## Crystals that contain tantalum compared by mean nearest-neighbour distance and density

Calculations with SevenNet-l3i5 in SevenNet gave the mean nearest-neighbour distance and density of the 16 crystals that contain tantalum in this table. The mean atomic mass is not a calculated result. It follows from the formula.

| crystal | structure | mean nearest-neighbour distance (Å) | density (g/cm³) | mean atomic mass (u) |
|---|---|---|---|---|
| TaNb2AsO10 | P4mm | 1.859 | 3.948 | 42.98 |
| YScTa2O8 | C2 | 1.967 | 7.199 | 51.98 |
| MgTaNbO6 | P-42_1m | 2.010 | 6.145 | 43.79 |
| HfTa3O8 | Immm | 2.044 | 9.606 | 70.78 |
| Zr2HfTaO8 | Amm2 | 2.069 | 8.150 | 55.82 |
| Ta2CrC3 | C2/m | 2.144 | 11.892 | 74.99 |
| Ta2NbPN2 | Pm | 2.160 | 10.633 | 85.63 |
| HfTaO4 | P4/mmm | 2.186 | 10.845 | 70.57 |
| Ta5CN4 | R-3m | 2.188 | 14.842 | 97.28 |
| TaN | NiAs type | 2.243 | 14.811 | 97.48 |
| Ba2LaTaO6 | P4/mmm | 2.288 | 6.793 | 69.05 |
| ZrTaSiC | R3m | 2.360 | 8.608 | 78.07 |
| Ta2AsP | Imm2 | 2.572 | 11.496 | 116.95 |
| HfTaNi2 | P4/mmm | 2.657 | 12.876 | 119.21 |
| TaMo4 | Fmmm | 2.709 | 11.508 | 112.95 |
| TaMo3 | P4/mmm | 2.759 | 11.860 | 117.20 |

- Of these, TaMo3 has the largest mean nearest-neighbour distance (2.759 Å) and TaNb2AsO10 the smallest mean nearest-neighbour distance (1.859 Å).
- Where the mean atomic mass is higher, the mean nearest-neighbour distance tends to be larger as well.
- Ta2NbPN2 breaks this tendency: its mean atomic mass is higher than that of Ba2LaTaO6 (85.63 u against 69.05 u), yet its mean nearest-neighbour distance is smaller (2.160 Å against 2.288 Å).